**Calculated change in volume per atom and distance to the site's neighbours of point defects in crystals that contain oxygen**

The table below lists the change in volume per atom and distance to the site's neighbours of 20 point defects in crystals that contain oxygen, all calculated with MACE-MPA-0 in MACE 0.3.16.

```json
[
  {"crystal": "LiIO3", "crystal structure": "P6_3", "defect": "Ti-doped, cell of 30 atoms", "change in volume (%)": -8.3, "mean distance to neighbours (Å)": 1.794},
  {"crystal": "InCu3O2", "crystal structure": "P2", "defect": "12.5% N", "change in volume (%)": -4.5, "mean distance to neighbours (Å)": 1.849},
  {"crystal": "HfO2", "crystal structure": "P4_2/nmc", "defect": "25% V", "change in volume (%)": -2.0, "mean distance to neighbours (Å)": 1.858},
  {"crystal": "Zn3CdO4", "crystal structure": "P3m1", "defect": "8.33% Al", "change in volume (%)": -0.5, "mean distance to neighbours (Å)": 1.824},
  {"crystal": "CaCu2O2", "crystal structure": "I4_1/amd", "defect": "12.5% N", "change in volume (%)": -0.2, "mean distance to neighbours (Å)": 1.833},
  {"crystal": "KLaTi2O6", "crystal structure": "Amm2", "defect": "N-doped, cell of 30 atoms", "change in volume (%)": 0.0, "mean distance to neighbours (Å)": 1.890},
  {"crystal": "SrFeO3", "crystal structure": "cubic perovskite", "defect": "25% La", "change in volume (%)": 0.3, "mean distance to neighbours (Å)": 2.729},
  {"crystal": "LaGd3O6", "crystal structure": "Pm", "defect": "N-doped, cell of 30 atoms", "change in volume (%)": 0.3, "mean distance to neighbours (Å)": 2.856},
  {"crystal": "BaTaO3", "crystal structure": "cubic perovskite", "defect": "25% Nb", "change in volume (%)": 0.5, "mean distance to neighbours (Å)": 2.106},
  {"crystal": "WMoO6", "crystal structure": "P4/nmm", "defect": "Nb-doped, cell of 32 atoms", "change in volume (%)": 1.1, "mean distance to neighbours (Å)": 1.952},
  {"crystal": "AlGaCu2O4", "crystal structure": "P-3m1", "defect": "Ge-doped, cell of 32 atoms", "change in volume (%)": 1.4, "mean distance to neighbours (Å)": 1.965},
  {"crystal": "Sc2Ge2O7", "crystal structure": "C2/m", "defect": "S-doped, cell of 33 atoms", "change in volume (%)": 1.5, "mean distance to neighbours (Å)": 2.136},
  {"crystal": "BiFeO3", "crystal structure": "R3c", "defect": "In-doped, cell of 40 atoms", "change in volume (%)": 2.1, "mean distance to neighbours (Å)": 2.195},
  {"crystal": "MnO2", "crystal structure": "P4_2nm", "defect": "Nb-doped, cell of 36 atoms", "change in volume (%)": 3.4, "mean distance to neighbours (Å)": 1.986},
  {"crystal": "TiO2", "crystal structure": "Pnma", "defect": "In-doped, cell of 24 atoms", "change in volume (%)": 3.6, "mean distance to neighbours (Å)": 2.154},
  {"crystal": "ZrO2", "crystal structure": "Pca2_1", "defect": "12.5% Ca", "change in volume (%)": 3.8, "mean distance to neighbours (Å)": 2.397},
  {"crystal": "K2TaNbO6", "crystal structure": "Amm2", "defect": "Cl-doped, cell of 30 atoms", "change in volume (%)": 3.8, "mean distance to neighbours (Å)": 2.510},
  {"crystal": "Zr3HfO8", "crystal structure": "Pmm2", "defect": "Bi-doped, cell of 24 atoms", "change in volume (%)": 4.0, "mean distance to neighbours (Å)": 2.287},
  {"crystal": "GeO2", "crystal structure": "Pbcn", "defect": "Te-doped, cell of 24 atoms", "change in volume (%)": 6.8, "mean distance to neighbours (Å)": 2.127},
  {"crystal": "ZrTiPb2O6", "crystal structure": "P4mm", "defect": "8.33% P", "change in volume (%)": 7.6, "mean distance to neighbours (Å)": 2.519}
]
```

Of the crystals listed, N-doped LaGd3O6 has the largest distance to the site's neighbours (2.856 Å), while the smallest distance to the site's neighbours belongs to Ti-doped LiIO3 (1.794 Å). In these crystals, a larger distance to the site's neighbours generally goes along with a larger change in volume per atom. The trend does not hold for every pair. For N-doped LaGd3O6 the distance to the site's neighbours is 2.856 Å, larger than the 2.127 Å of Te-doped GeO2, but the change in volume per atom of N-doped LaGd3O6 is 0.3 %, which is smaller than the 6.8 % found for Te-doped GeO2. Another such case concerns SrFeO3 with 25% La and Nb-doped MnO2. Of the two, SrFeO3 with 25% La has the larger distance to the site's neighbours, 2.729 Å as opposed to 1.986 Å. Even so, its change in volume per atom is smaller, with 0.3 % for SrFeO3 with 25% La and 3.4 % for Nb-doped MnO2. Comparing Ti-doped LiIO3 with Zn3CdO4 with 8.33% Al is instructive here: their distance to the site's neighbours differs only slightly, 1.794 Å against 1.824 Å, while their change in volume per atom is clearly different, -8.3 % against -0.5 %. Averaged over the 3 crystals that contain copper, the distance to the site's neighbours is 1.882 Å, compared with 2.195 Å for the others.